The values in this table are maximum shift of a host atom and defect formation energy for 6 arsenic interstitials, calculated in UPET at the PET-OMAD-S level.

```
crystal	crystal structure	defect	max. shift of a host atom (Å)	defect formation energy (eV)
Al2Ga2AsP3	Pm	As interstitial, cell of 33 atoms	0.97	3.387
Ni2SbAs	P-6m2	As interstitial, cell of 33 atoms	2.14	2.571
In3SbAs2	I-4m2	As interstitial, cell of 31 atoms	0.98	2.037
Ag3As	P6_3/mmc	As interstitial, cell of 25 atoms	0.67	1.524
In2AsN	R3m	As interstitial, cell of 29 atoms	1.22	1.400
In3As2N	P3m1	As interstitial, cell of 25 atoms	1.17	0.889
```

I could not see any consistent connection between the maximum shifts of a host atom and the defect formation energies in this set. The maximum shift of a host atom is almost identical for the As interstitial in Al2Ga2AsP3 (0.97 Å) and the As interstitial in In3SbAs2 (0.98 Å), while the defect formation energy is quite different: 3.387 eV against 2.037 eV.

Atoms are exchanged with the pure elements in these defect energies, and all defects are neutral.